The following table gives minimum optical phonon frequency and mean nearest-neighbour distance for 15 crystals of space group Cm that contain sulfur. These are calculated values, obtained with LAMMPS at the Stillinger-Weber level.

| crystal | min. optical phonon at Γ (cm⁻¹) | mean nearest-neighbour distance (Å) |
|---|---|---|
| Zn5SeS4 | 96 | 2.3578 |
| ZnCd5SeS5 | 83 | 2.4778 |
| Cd6SeS5 | 82 | 2.5316 |
| Zn3HgTe2SeS | 77 | 2.4892 |
| Zn3Cd3SeS5 | 75 | 2.4077 |
| Zn2CdHgS4 | 75 | 2.3866 |
| ZnCd4HgS6 | 71 | 2.4659 |
| Cd5HgSe3S3 | 64 | 2.5526 |
| Zn5HgSe2S4 | 58 | 2.3845 |
| Cd6Te3SeS2 | 57 | 2.6185 |
| Cd3Hg3SeS5 | 52 | 2.5361 |
| Zn3Cd3Te5S | 49 | 2.6024 |
| Hg4TeS3 | 46 | 2.5681 |
| Hg6Te3SeS2 | 39 | 2.6216 |
| Hg10TeSe8S | 34 | 2.6207 |

There is a general tendency for the minimum optical phonon frequency to be lower where the mean nearest-neighbour distance is larger. This does not hold for every pair. Cd6SeS5 has the larger mean nearest-neighbour distance (2.5316 Å against 2.3845 Å for Zn5HgSe2S4), yet its minimum optical phonon frequency is higher: 82 cm⁻¹ against 58 cm⁻¹. The largest mean nearest-neighbour distance belongs to Hg6Te3SeS2 (2.6216 Å) and the smallest to Zn5SeS4 (2.3578 Å). Although the mean nearest-neighbour distance of Cd6SeS5 (2.5316 Å) is close to that of Cd3Hg3SeS5 (2.5361 Å), their minimum optical phonon frequencies differ markedly: 82 cm⁻¹ against 52 cm⁻¹.